Computed minimum direct gaps for crystals of four elements

The minimum direct gaps reported here for 14 crystals of four elements are calculated values. They were obtained with Quantum ESPRESSO, using rVV10. The crystal structures were relaxed beforehand with rev-vdW-DF2. The mean atomic mass is given for reference and is derived from the chemical formula alone.

| crystal | minimum direct gap (eV) | mean atomic mass (u) |
|---|---|---|
| SnPb4TeSe4 (R3m) | 0.21 | 139.10 |
| SnBiSbTe4 (R3m) | 0.20 | 137.12 |
| W2Mo2Te5Se3 (P3m1) | 0.76 | 119.54 |
| ScGe2SbTe5 (P3m1) | 0.36 | 105.55 |
| GeBi2Sb2Te7 (P3m1) | 0.22 | 135.61 |
| Y2GeSb2Te7 (P3m1) | 0.58 | 115.60 |
| GeBiSbTe4 (R3m) | 0.33 | 130.54 |
| GeSb2Te3Se (R3m) | 0.43 | 111.13 |
| Ge2BiSbS5 (P3m1) | 0.51 | 70.70 |
| Ge2BiAsTe5 (P3m1) | 0.36 | 118.57 |
| WMoTe2Se2 (P-6m2) | 0.76 | 115.49 |
| GeSnTeSe (Pmc2_1) | 0.59 | 99.48 |
| ZnSnSeS (R3m) | 0.87 | 73.78 |
| Ge8Te3Se4S (Pm) | 0.46 | 81.99 |

- The largest minimum direct gap in the table is found for ZnSnSeS, at 0.87 eV, and the smallest for SnBiSbTe4, at 0.20 eV.
- The mean atomic masses and minimum direct gaps in the table are broadly anticorrelated: crystals with a higher mean atomic mass mostly show a smaller minimum direct gap.
- An exception to this trend is W2Mo2Te5Se3: its mean atomic mass is higher than that of ScGe2SbTe5 (119.54 u vs 105.55 u), yet its minimum direct gap is larger (0.76 eV vs 0.36 eV).